## The maximum atomic spin moment, maximum gap near the Fermi level and change in volume per atom of point defects in crystals that contain oxygen

Here are 10 point defects in crystals that contain oxygen, each with its maximum atomic spin moment, maximum gap near the Fermi level and change in volume per atom as calculated by PBEsol. The calculations were run in the unnamed code.

```
crystal    crystal structure                      defect  max. spin moment of an atom (μB)  max. gap near the Fermi level (eV)  change in volume (%)
SnO2                    Pa-3  Mn-doped, cell of 48 atoms                              2.59                                 0.9                 -1.59
Cs2O                    Pnnm   N-doped, cell of 24 atoms                              0.86                                 0.3                  0.62
Ba2ZrTiO6              Fm-3m   V-doped, cell of 40 atoms                              0.58                                 1.9                 -1.26
TiO2                  P6_222                     16.7% N                              0.55                                 2.1                  2.41
HfSiO4              I4_1/amd  Rh-doped, cell of 48 atoms                              0.50                                 2.2                 -0.27
MgZnO2                  R-3m   N-doped, cell of 28 atoms                              0.37                                 2.1                  0.47
In2O3                   R-3c                      25% Li                              0.37                                 2.0                 -3.44
LiTaO3                   R3c  Sc-doped, cell of 70 atoms                              0.36                                 3.7                  0.70
Lu2NbVO8                 I-4  Zr-doped, cell of 24 atoms                              0.35                                 2.6                 -2.33
ScVO4                 I4_1/a  Pb-doped, cell of 24 atoms                              0.10                                 2.2                  4.74
```

Of all the crystals in the table, Sc-doped LiTaO3 has the largest maximum gap near the Fermi level, at 3.7 eV, and N-doped Cs2O has the smallest, at 0.3 eV. There is a general tendency in the table for a larger maximum gap near the Fermi level to go along with a smaller maximum atomic spin moment. One exception is Sc-doped LiTaO3. Its maximum gap near the Fermi level of 3.7 eV is larger than the 2.2 eV of Pb-doped ScVO4, but its maximum atomic spin moment, at 0.36 μB, is larger than that of Pb-doped ScVO4, at 0.10 μB.